Calculations with PET-OMat-S, performed in UPET, yield the Young's modulus and mean nearest-neighbour distance of the 19 crystals of space group Amm2 that contain silicon listed below.

| crystal | Young's modulus (GPa) | mean nearest-neighbour distance (Å) |
|---|---|---|
| Si3Ge3SnC | 64.87 | 2.243 |
| Si7Ge | 142.27 | 2.372 |
| Ni2Pt4Si3 | 147.82 | 2.372 |
| MnWSi2 | 201.03 | 2.397 |
| Ti3Co2PtSi2Ge | 212.53 | 2.418 |
| TiCoSi4 | 119.51 | 2.441 |
| Zr2VCo3Si3 | 223.11 | 2.450 |
| PdPt5SiGe2 | 113.67 | 2.500 |
| ZrHfTi2Si8 | 212.10 | 2.543 |
| ZrWSi4 | 170.58 | 2.570 |
| Zr2VW3Si3 | 250.59 | 2.583 |
| Ti2VSi3 | 185.68 | 2.589 |
| Zr3Ru2WSi3 | 232.38 | 2.591 |
| NbWSi4 | 189.21 | 2.597 |
| VWSi2Ge2 | 298.67 | 2.625 |
| W2Si3Ge | 356.49 | 2.628 |
| TaWSi2Ge2 | 311.94 | 2.690 |
| NbWSi2Ge2 | 298.99 | 2.697 |
| Ta2SiGe3 | 241.27 | 2.747 |

Of all crystals listed, Ta2SiGe3 has the largest mean nearest-neighbour distance (2.747 Å) and Si3Ge3SnC the smallest (2.243 Å). Crystals with a larger mean nearest-neighbour distance tend to have a higher Young's modulus as well. Of ZrWSi4 and Ti3Co2PtSi2Ge, it is ZrWSi4 that has the larger mean nearest-neighbour distance (2.570 Å, against 2.418 Å for Ti3Co2PtSi2Ge). Its Young's modulus, however, is lower: 170.58 GPa against 212.53 GPa. Likewise, Ti2VSi3 has a larger mean nearest-neighbour distance than Zr2VCo3Si3, at 2.589 Å compared with 2.450 Å, but the Young's modulus of Ti2VSi3 (185.68 GPa) is lower than that of Zr2VCo3Si3 (223.11 GPa). The series VWSi2Ge2 2.625 Å, NbWSi2Ge2 2.697 Å, TaWSi2Ge2 2.690 Å differs in one element only, taken from successive periods of the same group. The mean nearest-neighbour distance is not monotonic along it.